### Computed volume per atom and density for crystals that contain cobalt

For 10 crystals that contain cobalt, the table gives the volume per atom and density as obtained from PBE calculations carried out with GPAW. No calculation enters the mean atomic mass. It follows from the formula of each crystal.

\begin{tabular}{lrrr}
\hline
crystal & volume per atom (Å³) & density (g/cm³) & mean atomic mass (u) \\
\hline
NbCo6Mo (P4/mmm) & 11.8 & 9.5 & 67.8 \\
Ga2Fe3Co3C (P4mm) & 11.3 & 8.1 & 55.1 \\
Nb2AlCoS2 (Pm) & 15.3 & 6.1 & 56.0 \\
FeCo7 (Pmm2) & 11.0 & 8.8 & 58.5 \\
MnCoP (Pnma) & 11.4 & 7.1 & 48.3 \\
MnCoS (half-Heusler) & 13.5 & 6.0 & 48.6 \\
In4CoAu (R-3m) & 22.2 & 8.9 & 119.2 \\
CoPtGe2 (Pmn2\_1) & 15.1 & 11.0 & 99.8 \\
Al4CoRu (R-3m) & 16.0 & 4.6 & 44.7 \\
CoPd3Te2S2 (P3m1) & 18.4 & 7.9 & 87.2 \\
\hline
\end{tabular}

Of the crystals listed, CoPtGe2 has the highest density, 11.0 g/cm³, and Al4CoRu the lowest, 4.6 g/cm³. On the whole, the density is higher where the mean atomic mass is higher. CoPd3Te2S2 and FeCo7 go against this trend. CoPd3Te2S2 has the higher mean atomic mass of the two (87.2 u against 58.5 u), yet its density, 7.9 g/cm³, is lower than that of FeCo7, 8.8 g/cm³. The volume per atom of CoPd3Te2S2 is 18.4 Å³, while that of FeCo7 is 11.0 Å³. This difference is why CoPd3Te2S2 ends up less dense than FeCo7, despite its heavier atoms, since density is the mean atomic mass divided by the volume per atom. If we separate the 3 crystals that contain sulfur from the others, their mean density is 6.7 g/cm³ against 8.3 g/cm³.